## Crystals that contain tungsten: densities of states near the Fermi level

Listed here are densities of states near the Fermi level for 16 crystals that contain tungsten. They were obtained from calculations with Quantum ESPRESSO at the BLYP level. All calculations used geometries relaxed beforehand with PBEsol. The mean atomic mass requires no calculation beyond the formula of each crystal.

| crystal | mean atomic mass (u) | DOS within 0.2 eV of the Fermi level (states/eV per atom) |
|---|---|---|
| Nb2W2Mo3 (R3m) | 120.19 | 0.820 |
| Rh3W (P6_3/mmc) | 123.14 | 0.776 |
| MnWSeS (P3m1) | 87.45 | 0.749 |
| WMo3 (P2/m) | 117.92 | 0.626 |
| HfTi2WSi4 (Pm) | 71.30 | 0.569 |
| HfTa2WSi4 (Pm) | 104.57 | 0.490 |
| TaW2 (Fmmm) | 182.88 | 0.444 |
| ZnWO3 (R-3c) | 59.44 | 0.419 |
| TaW7 (C2/m) | 183.48 | 0.415 |
| TiAl2W3C2 (P3m1) | 84.67 | 0.412 |
| TaWAs2 (Pmm2) | 128.66 | 0.410 |
| NbW3 (P4/mmm) | 161.11 | 0.397 |
| HfWN2 (P-3m1) | 97.59 | 0.217 |
| Hf4WC5 (R-3m) | 95.79 | 0.203 |
| WP2 (Cmc2_1) | 81.93 | 0.177 |
| WSi2 (I4/mmm) | 80.00 | 0.081 |

In this table the density of states near the Fermi level is highest for Nb2W2Mo3 and lowest for WSi2, with values of 0.820 states/eV per atom and 0.081 states/eV per atom. No clear relation between the density of states near the Fermi level and the mean atomic mass is apparent in this table. The density of states near the Fermi level of ZnWO3 (0.419 states/eV per atom) is close to that of TaW7 (0.415 states/eV per atom), while their mean atomic masses differ markedly: 59.44 u against 183.48 u.